The table below lists the volume per atom and density of 15 crystals of space group C2/m, calculated with PET-MAD-S 1.6+D3(BJ) in UPET. Note that the mean atomic mass column comes from the chemical formula, not from the calculations.

| crystal | mean atomic mass (u) | volume per atom (Å³) | density (g/cm³) |
|---|---|---|---|
| ZnSiO3 | 28.3 | 9.3 | 5.039 |
| Sc2AlN3 | 26.5 | 10.2 | 4.301 |
| Sc3InN4 | 38.2 | 11.5 | 5.513 |
| AlBiO3 | 56.8 | 12.5 | 7.540 |
| WTeS | 114.5 | 21.9 | 8.692 |
| ZnCdCl4 | 53.3 | 22.9 | 3.869 |
| ZnCd2Cl6 | 55.9 | 23.5 | 3.952 |
| ZrSeS | 67.4 | 24.2 | 4.627 |
| NbCl4 | 46.9 | 24.5 | 3.182 |
| Ca3MgCl8 | 35.7 | 26.1 | 2.269 |
| InCuBr4 | 83.0 | 26.4 | 5.227 |
| Hg3Bi2S2Cl8 | 91.2 | 26.7 | 5.678 |
| ScAuI4 | 124.9 | 34.0 | 6.093 |
| BiBr | 144.4 | 35.4 | 6.768 |
| BiI | 167.9 | 40.7 | 6.858 |

The mean atomic mass and the volume per atom broadly rise together. Crystals with a higher mean atomic mass mostly also have a larger volume per atom. This does not hold for AlBiO3 and Ca3MgCl8. Although the mean atomic mass of AlBiO3 is higher (56.8 u compared with 35.7 u), its volume per atom is smaller (12.5 Å³ compared with 26.1 Å³). WTeS and NbCl4 form a further exception: WTeS has the higher mean atomic mass (114.5 u against 46.9 u), yet its volume per atom of 21.9 Å³ is smaller than the 24.5 Å³ of NbCl4. The largest volume per atom in the table belongs to BiI (40.7 Å³), and the smallest to ZnSiO3 (9.3 Å³).